The table lists the band gap and net spin moment per atom of 6 crystals that contain oxygen, calculated with vdW-DF-C09 in SIESTA. All calculations use crystal structures relaxed previously with rev-vdW-DF2. Mean atomic masses come from the formulas, not from the calculations.

\begin{tabular}{lrrrr}
\hline
crystal & structure & mean atomic mass (u) & band gap (eV) & net moment per atom (μB) \\
\hline
La2AlFeO6 & Pmmm & 45.7 & 0.00 & 0.246 \\
BiFeO3 & P4mm & 62.6 & 0.44 & 0.000 \\
AlFeAs2O6 & Pmm2 & 32.9 & 0.00 & 0.497 \\
HfMnBr2O2 & Pmm2 & 70.9 & 1.68 & 0.000 \\
Ti2AlFeO6 & Pmm2 & 27.5 & 0.00 & 0.554 \\
AlFeBi2O6 & Pmm2 & 59.7 & 0.58 & 0.499 \\
\hline
\end{tabular}

AlFeAs2O6 and AlFeBi2O6 have nearly the same net spin moment per atom, 0.497 μB and 0.499 μB, but clearly different mean atomic masses, 32.9 u and 59.7 u. A larger net spin moment per atom is, as a rule, accompanied by a lower mean atomic mass. AlFeBi2O6 and La2AlFeO6 go against this tendency. The net spin moment per atom of AlFeBi2O6 is larger (0.499 μB against 0.246 μB), yet its mean atomic mass is higher: 59.7 u against 45.7 u.